### Computed defect formation energy and maximum gap near the Fermi level of point defects in crystals that contain sulfur

Here 15 point defects in crystals that contain sulfur appear with their defect formation energy and maximum gap near the Fermi level, each computed with r2SCAN using VASP.

| crystal | crystal structure | defect | defect formation energy (eV) | max. gap near the Fermi level (eV) |
|---|---|---|---|---|
| ZnS | wurtzite | Zn interstitial, cell of 37 atoms | 5.403 | 1.6 |
| MoS2 | – | Mo vacancy, sheet, cell of 35 atoms | 4.564 | 0.6 |
| KPH2SO3 | Cm | O vacancy (next to 1 H), cell of 31 atoms | 3.644 | 5.3 |
| PbS | rock salt | Pb interstitial, cell of 33 atoms | 3.496 | 0.6 |
| Zn2Cd2SeS3 | P3m1 | S vacancy (next to 4 Cd), cell of 31 atoms | 2.901 | 1.6 |
| Pb7TeSe5S | R3m | Pb vacancy (site 5 of 7), cell of 41 atoms | 2.407 | 0.9 |
| Zr2Sn2Se3S5 | Cm | Se-on-Sn antisite (next to 4 S and 2 Se), cell of 24 atoms | 2.159 | 0.3 |
| HfSnS4 | Imma | S vacancy (next to 1 Hf and 2 Sn), cell of 23 atoms | 1.561 | 0.5 |
| In4SeS5 | C2 | Se-on-S antisite (site 3 of 3), cell of 40 atoms | 0.231 | 0.7 |
| MgSc2S4 | spinel | Sc interstitial, cell of 29 atoms | -0.135 | 1.8 |
| SnPb5Te4S2 | Pm | S-on-Te antisite (site 1 of 4), cell of 24 atoms | -0.205 | 0.7 |
| Ge4Te3S | Pm | Ge vacancy (next to 2 S and 2 Te), cell of 31 atoms | -0.294 | 0.6 |
| Ga2In2Te5S | Cm | S-on-Te antisite (next to 1 Ga and 2 In), cell of 30 atoms | -0.511 | 0.2 |
| Zn2Cd3Te3S2 | R3m | S-on-Te antisite (next to 4 Cd), cell of 30 atoms | -0.839 | 0.6 |
| AlGaAg2S4 | I-4 | Al-on-Ga antisite, cell of 32 atoms | -1.147 | 2.1 |

The defect formation energy ranges from -1.147 eV for the Al-on-Ga antisite in AlGaAg2S4 to 5.403 eV for the Zn interstitial in ZnS. Knowing the defect formation energy tells us little about the maximum gap near the Fermi level here. The 5 crystals that contain tellurium have a mean defect formation energy of 0.112 eV, the others one of 2.268 eV. All defects here are neutral. Their energies assume that atoms are exchanged with the pure elements.